### Crystals that contain palladium and their net spin moment per atom and Fermi velocity

Here we compare 9 crystals that contain palladium. For each, the table gives the net spin moment per atom and Fermi velocity. These were calculated with r2SCAN, using VASP 6.6.1. The crystal structures were relaxed beforehand with PBEsol.

```json
[
  {"crystal": "Co2NiPd (Cmmm)", "net moment per atom (μB)": 1.2, "mean Fermi velocity (×10⁵ m/s)": 4.312},
  {"crystal": "MnPd3 (Cu3Au type)", "net moment per atom (μB)": 1.2, "mean Fermi velocity (×10⁵ m/s)": 4.244},
  {"crystal": "Ni2PdPt (R3m)", "net moment per atom (μB)": 0.5, "mean Fermi velocity (×10⁵ m/s)": 3.840},
  {"crystal": "MnCoNiPd (P4mm)", "net moment per atom (μB)": 1.7, "mean Fermi velocity (×10⁵ m/s)": 3.136},
  {"crystal": "FePd3 (Cu3Au type)", "net moment per atom (μB)": 1.1, "mean Fermi velocity (×10⁵ m/s)": 3.934},
  {"crystal": "NiPd (Pmmn)", "net moment per atom (μB)": 0.6, "mean Fermi velocity (×10⁵ m/s)": 2.792},
  {"crystal": "MnPd2Ge (Heusler)", "net moment per atom (μB)": 1.1, "mean Fermi velocity (×10⁵ m/s)": 7.232},
  {"crystal": "FeCoPd2 (P2/m)", "net moment per atom (μB)": 1.4, "mean Fermi velocity (×10⁵ m/s)": 4.023},
  {"crystal": "FeNi2Pd (R3m)", "net moment per atom (μB)": 1.2, "mean Fermi velocity (×10⁵ m/s)": 3.394}
]
```

- The net spin moment per atom is largest for MnCoNiPd (1.7 μB). It is smallest for Ni2PdPt (0.5 μB).
- For these crystals, the net spin moment per atom and the Fermi velocity appear unrelated.
- Split the table into two groups. The 3 crystals that contain cobalt average 1.4 μB in net spin moment per atom. The rest average 0.9 μB.